Crystals that contain hafnium compared by volume per atom, formation energy and density

Here we collect 12 crystals that contain hafnium and list their volume per atom, formation energy and density. All values were calculated with SevenNet-0, using SevenNet 0.13.0.

| crystal | structure | volume per atom (Å³) | formation energy (eV/atom) | density (g/cm³) |
|---|---|---|---|---|
| ZrHfTiGeO8 | P2 | 12.9 | −2.8702 | 5.5 |
| HfNb3O8 | Pmmm | 12.4 | −2.6958 | 6.5 |
| Hf6C5 | C2/m | 13.8 | −0.9431 | 12.4 |
| ZrHfCN | P2_1/m | 12.5 | −1.4072 | 9.9 |
| Hf2SeN2 | P-3m1 | 15.1 | −1.7131 | 10.2 |
| HfNbO4 | R-3m | 10.8 | −2.8879 | 8.6 |
| HfWC2 | P-6m2 | 11.7 | −0.2626 | 13.7 |
| Hf2TiNb2N5 | Immm | 11.1 | −1.4768 | 9.9 |
| HfVN2 | P4/mmm | 10.5 | −1.3141 | 10.2 |
| Hf3SnO8 | Cmmm | 11.1 | −2.9820 | 9.8 |
| Hf3Fe3Ge2Pb | P-62m | 16.5 | −0.3432 | 11.8 |
| BaSrHf2O6 | R3m | 14.5 | −3.4080 | 7.8 |

The formation energy runs from −3.4080 eV/atom for BaSrHf2O6 up to −0.2626 eV/atom for HfWC2. As a rule, the crystals with a higher density also have a higher formation energy, though the rule is not strict.

The tendency does not hold everywhere. Take Hf3SnO8 and HfNb3O8: Hf3SnO8 has the higher density, 9.8 g/cm³ against 6.5 g/cm³, but its formation energy of −2.9820 eV/atom is lower than the −2.6958 eV/atom of HfNb3O8. Hf2SeN2 and ZrHfCN form another exception. Hf2SeN2 has the higher density (10.2 g/cm³ against 9.9 g/cm³), yet its formation energy is lower, with −1.7131 eV/atom compared with −1.4072 eV/atom for ZrHfCN. With 9.9 g/cm³ and 9.8 g/cm³, Hf2TiNb2N5 and Hf3SnO8 are almost equal in density, yet the formation energy is −1.4768 eV/atom for Hf2TiNb2N5 and −2.9820 eV/atom for Hf3SnO8.